### Crystals of two elements compared by product of resistivity and mean free path and mean nearest-neighbour distance

For this exercise we calculated the product of resistivity and mean free path and mean nearest-neighbour distance of 16 crystals of two elements with optB86b-vdW, using VASP 6.6.1, and collected the results in the table. No calculation is behind the mean atomic mass. The formula of each crystal determines it.

```json
[
  {"crystal": "MoB2", "structure": "P6/mmm", "resistivity × mean free path (×10⁻¹⁶ Ω m²)": 5.182, "mean atomic mass (u)": 39.2, "mean nearest-neighbour distance (Å)": 1.97},
  {"crystal": "BePd", "structure": "CsCl type", "resistivity × mean free path (×10⁻¹⁶ Ω m²)": 7.815, "mean atomic mass (u)": 57.7, "mean nearest-neighbour distance (Å)": 2.44},
  {"crystal": "MgPd", "structure": "CsCl type", "resistivity × mean free path (×10⁻¹⁶ Ω m²)": 7.954, "mean atomic mass (u)": 65.4, "mean nearest-neighbour distance (Å)": 2.73},
  {"crystal": "TaB2", "structure": "P6/mmm", "resistivity × mean free path (×10⁻¹⁶ Ω m²)": 5.848, "mean atomic mass (u)": 67.5, "mean nearest-neighbour distance (Å)": 2.00},
  {"crystal": "AlIr", "structure": "CsCl type", "resistivity × mean free path (×10⁻¹⁶ Ω m²)": 22.773, "mean atomic mass (u)": 109.6, "mean nearest-neighbour distance (Å)": 2.60},
  {"crystal": "WSi2", "structure": "I4/mmm", "resistivity × mean free path (×10⁻¹⁶ Ω m²)": 49.413, "mean atomic mass (u)": 80.0, "mean nearest-neighbour distance (Å)": 2.61},
  {"crystal": "AgRh", "structure": "P4/mmm", "resistivity × mean free path (×10⁻¹⁶ Ω m²)": 6.093, "mean atomic mass (u)": 105.4, "mean nearest-neighbour distance (Å)": 2.70},
  {"crystal": "WMo", "structure": "CsCl type", "resistivity × mean free path (×10⁻¹⁶ Ω m²)": 7.048, "mean atomic mass (u)": 139.9, "mean nearest-neighbour distance (Å)": 2.74},
  {"crystal": "NbIr", "structure": "P4/mmm", "resistivity × mean free path (×10⁻¹⁶ Ω m²)": 5.815, "mean atomic mass (u)": 142.6, "mean nearest-neighbour distance (Å)": 2.80},
  {"crystal": "CuPd", "structure": "CsCl type", "resistivity × mean free path (×10⁻¹⁶ Ω m²)": 9.368, "mean atomic mass (u)": 85.0, "mean nearest-neighbour distance (Å)": 2.59},
  {"crystal": "NiW", "structure": "P4/mmm", "resistivity × mean free path (×10⁻¹⁶ Ω m²)": 6.429, "mean atomic mass (u)": 121.3, "mean nearest-neighbour distance (Å)": 2.65},
  {"crystal": "AgPt", "structure": "P4/mmm", "resistivity × mean free path (×10⁻¹⁶ Ω m²)": 8.613, "mean atomic mass (u)": 151.5, "mean nearest-neighbour distance (Å)": 2.77},
  {"crystal": "VB2", "structure": "P6/mmm", "resistivity × mean free path (×10⁻¹⁶ Ω m²)": 7.218, "mean atomic mass (u)": 24.2, "mean nearest-neighbour distance (Å)": 1.92},
  {"crystal": "TaMo", "structure": "CsCl type", "resistivity × mean free path (×10⁻¹⁶ Ω m²)": 6.732, "mean atomic mass (u)": 138.4, "mean nearest-neighbour distance (Å)": 2.78},
  {"crystal": "ScAg", "structure": "CsCl type", "resistivity × mean free path (×10⁻¹⁶ Ω m²)": 10.597, "mean atomic mass (u)": 76.4, "mean nearest-neighbour distance (Å)": 2.95},
  {"crystal": "CaPd", "structure": "CsCl type", "resistivity × mean free path (×10⁻¹⁶ Ω m²)": 17.025, "mean atomic mass (u)": 73.2, "mean nearest-neighbour distance (Å)": 3.02}
]
```

Knowing the mean nearest-neighbour distance of a crystal here tells us little about its product of resistivity and mean free path. The product of resistivity and mean free path ranges from 5.182 ×10⁻¹⁶ Ω m² for MoB2 to 49.413 ×10⁻¹⁶ Ω m² for WSi2.

With a mean nearest-neighbour distance of 2.60 Å and 2.61 Å, AlIr and WSi2 are almost alike in this respect. Their product of resistivity and mean free path is not: 22.773 ×10⁻¹⁶ Ω m² against 49.413 ×10⁻¹⁶ Ω m². The series BePd 7.815 ×10⁻¹⁶ Ω m², MgPd 7.954 ×10⁻¹⁶ Ω m², CaPd 17.025 ×10⁻¹⁶ Ω m² changes only one element, taken from successive rows of the same group, and the product of resistivity and mean free path grows every time.